For this table we took 12 films with (11-20) faces and ran LAK calculations in VASP to get their minimum direct gap and electron affinity. All the crystal structures had been relaxed beforehand with r2SCAN, and those were the structures the calculations used.

```
crystal,crystal structure,film,minimum direct gap (eV),electron affinity (eV)
AlInSbP(11-20),P3m1,4.2 Å,2.178,3.5
GeSnTeSe(11-20),R3m,6.3 Å,1.079,4.1
CaGaGeH(11-20),P3m1,8.3 Å,0.961,3.5
Sn2TeSe(11-20),R-3m,4.3 Å,1.453,3.5
InAlN2(11-20),R3m,9.9 Å,1.426,4.0
Si3Sn(11-20),P3m1,"8.0 Å, H-capped",2.401,3.0
Cs2PtC2(11-20),P-3m1,8.6 Å,0.943,1.5
GaInAs2(11-20),P3m1,8.3 Å,1.704,3.7
RbAsF6(11-20),R-3,11.4 Å,6.611,3.4
KBiS2(11-20),R-3m,10.2 Å,1.561,3.0
AlSb(11-20),wurtzite,4.4 Å,1.891,3.6
HgCdTe2(11-20),P3m1,4.6 Å,2.106,3.4
```

The largest electron affinity in the table belonged to GeSnTeSe(11-20) (4.1 eV), and the smallest electron affinity belonged to Cs2PtC2(11-20) (1.5 eV). The electron affinities and minimum direct gaps in the table did not line up in any clear way.